Calculated distance to the site's neighbours, change in volume per atom and gap between filled and empty levels of point defects in crystals that contain iodine

This table covers 6 point defects in crystals that contain iodine. For each it gives distance to the site's neighbours, change in volume per atom and gap between filled and empty levels, as calculated with r2SCAN+D3(BJ) using VASP 6.6.1.

| crystal | crystal structure | defect | mean distance to neighbours (Å) | change in volume (%) | gap between filled and empty levels (eV) |
|---|---|---|---|---|---|
| SbI3Cl8 | P-1 | 11.1% Se | 2.46 | 1.456 | 0.5 |
| Li4PbSe2I2 | P4/mmm | 25% Sb | 2.76 | 1.439 | 0.7 |
| HfIN | R-3m | Zr-doped, cell of 24 atoms | 2.18 | 0.325 | 1.2 |
| BiSI | Pnma | Pb-doped, cell of 24 atoms | 2.83 | -0.319 | 0.0 |
| NbI2O | C2 | 25% Ta | 1.94 | -0.469 | 1.0 |
| SbSeI | Pnma | 25% Te | 2.90 | -1.316 | 0.0 |

A larger gap between filled and empty levels goes with a smaller distance to the site's neighbours in most cases here. One exception is Li4PbSe2I2 with 25% Sb against SbI3Cl8 with 11.1% Se. Li4PbSe2I2 with 25% Sb has the larger gap between filled and empty levels (0.7 eV against 0.5 eV), but its distance to the site's neighbours is larger: 2.76 Å against 2.46 Å.